The distance to the site's neighbours and change in volume per atom of point defects in crystals that contain nitrogen

The 8 point defects in crystals that contain nitrogen in the table below were calculated with PBE in VASP, and for each we give the distance to the site's neighbours and change in volume per atom.

| crystal | crystal structure | defect | mean distance to neighbours (Å) | change in volume (%) |
|---|---|---|---|---|
| ScAl3N4 | Pmm2 | 8.33% Si | 1.794 | -1.008 |
| HfTiBN | R3m | 25% Se | 2.486 | 6.593 |
| Y2Sc3N5 | Immm | 10% C | 2.391 | 1.080 |
| Zr2HfN3 | Immm | 6.67% C | 2.272 | 0.555 |
| Zr3Hf2N5 | C2/m | 20% C | 2.278 | 1.605 |
| Sc6AlInN8 | Pmmm | 6.25% C | 2.255 | 0.736 |
| Ga3InN4 | P3m1 | Pb-doped, cell of 32 atoms | 2.239 | 3.834 |
| YScN2 | P3m1 | Mn-doped, cell of 36 atoms | 2.213 | -1.703 |

Looking at the change in volume per atom, the largest value belongs to HfTiBN with 25% Se (6.593 %) and the smallest to Mn-doped YScN2 (-1.703 %). On the whole, the change in volume per atom rises with the distance to the site's neighbours. Compare Y2Sc3N5 with 10% C and Pb-doped Ga3InN4. Y2Sc3N5 with 10% C has the larger distance to the site's neighbours, 2.391 Å against 2.239 Å, yet the change in volume per atom of Y2Sc3N5 with 10% C, at 1.080 %, is smaller than the 3.834 % of Pb-doped Ga3InN4. Averaged over the 4 crystals that contain scandium, the change in volume per atom is -0.224 %. For the remaining crystals it is 3.147 %.